The table lists density and maximum zone-centre phonon frequency without LO shift for 9 crystals of space group Cm, calculated with PET-OMat-S in UPET 0.3.1. Mean atomic masses are taken from the formulas, not from the calculations.

```
crystal       mean atomic mass (u)  density (g/cm³)  max. phonon at Γ, no LO shift (cm⁻¹)
CoIr2Ru                        136             16.7                                   239
BiSb3Te4Se2                    124              6.1                                   173
Ta2As3P                        103              9.6                                   319
Ga8In2Sb5As5                    89              5.2                                   240
Zr3Hf3N4                        87             10.1                                   507
VW4Si7Ge3                       80              9.5                                   398
Mg4Pb4SeS7                      77              4.5                                   333
W3Mo5N8                         71             11.7                                   597
Si5GeC4                         26              3.5                                   886
```

The highest maximum zone-centre phonon frequency without LO shift is found for Si5GeC4 and the lowest maximum zone-centre phonon frequency without LO shift for BiSb3Te4Se2, at 886 cm⁻¹ and 173 cm⁻¹. Where the maximum zone-centre phonon frequency without LO shift is higher, the mean atomic mass is mostly lower. Against this tendency, Zr3Hf3N4 has a higher maximum zone-centre phonon frequency without LO shift than Mg4Pb4SeS7 (507 cm⁻¹ against 333 cm⁻¹) and still a higher mean atomic mass (87 u against 77 u). CoIr2Ru and Ga8In2Sb5As5 match closely in maximum zone-centre phonon frequency without LO shift, at 239 cm⁻¹ and 240 cm⁻¹, while their mean atomic mass values, 136 u and 89 u, are clearly apart.